The following table contains calculated band gap and formation energy for 7 crystals that contain potassium. The calculations were done with PBEsol in VASP 6.6.1.

```
crystal	structure	band gap (eV)	formation energy (eV/atom)
KAgBr2	Pmmn	1.917	-1.082
KZr2AlO6	Fm-3m	0.000	-2.322
KLiAgI3	Pmm2	2.438	-1.094
KYSO	P2/m	2.128	-2.258
K2MgH4	I4/mmm	3.336	-0.289
KNa2As	Heusler	0.530	-0.362
KPtS6I	P-31m	0.000	0.081
```

I could not identify a clear trend linking the band gaps to the formation energies in this set.